**Computed effective hole mass and minimum direct gap, crystals that contain scandium**

SIESTA was used with PBE to calculate the effective hole mass and minimum direct gap of the 19 crystals that contain scandium tabulated below. Geometry relaxation was done separately with PBEsol, and the resulting structures were used as they stood.

| crystal | structure | hole mass (mₑ) | minimum direct gap (eV) |
|---|---|---|---|
| Sc2AlGaSb4 | P3m1 | 0.226 | 0.7 |
| LaScO3 | I4/mcm | 0.794 | 3.3 |
| Li4ScNbN4 | P2/m | 0.482 | 1.0 |
| Y2ScGaN4 | R3m | 0.594 | 1.4 |
| Rb2ScAgCl6 | P4/mmm | 0.804 | 2.2 |
| Sc2AlInN4 | R-3m | 0.634 | 2.1 |
| Sc5GaN6 | P-6m2 | 0.309 | 1.6 |
| LaSc2InO6 | R32 | 0.815 | 2.3 |
| KSc2AgTe4 | P2/m | 0.245 | 0.4 |
| ScHO2 | Pa-3 | 0.953 | 4.1 |
| KSc2AgSe4 | P2/m | 0.347 | 1.0 |
| ScAl4BN6 | P3m1 | 1.110 | 2.4 |
| ScInN2 | Cmmm | 0.481 | 1.2 |
| ScZn2Al3O8 | R-3m | 1.345 | 3.8 |
| LaYSc2O6 | P-3m1 | 1.642 | 3.3 |
| ScAlGa2O6 | R3 | 2.071 | 3.8 |
| ScAlInN3 | I4mm | 0.701 | 1.0 |
| Sr3ScNbO7 | I4mm | 1.536 | 0.6 |
| ScAl2BiO6 | R32 | 1.225 | 2.5 |

There is a broad tendency for a larger minimum direct gap to go with a larger effective hole mass. One counter-example is Sc2AlInN4, whose minimum direct gap of 2.1 eV is larger than the 0.6 eV of Sr3ScNbO7. Even so, its effective hole mass is smaller, at 0.634 mₑ compared with 1.536 mₑ. Sc5GaN6 and ScAlInN3 also run against the trend. At 1.6 eV, the minimum direct gap of Sc5GaN6 is larger than that of ScAlInN3, which is 1.0 eV. Even so, Sc5GaN6 has the smaller effective hole mass: 0.309 mₑ, compared with 0.701 mₑ for ScAlInN3. The values of effective hole mass span from 0.226 mₑ (Sc2AlGaSb4) up to 2.071 mₑ (ScAlGa2O6).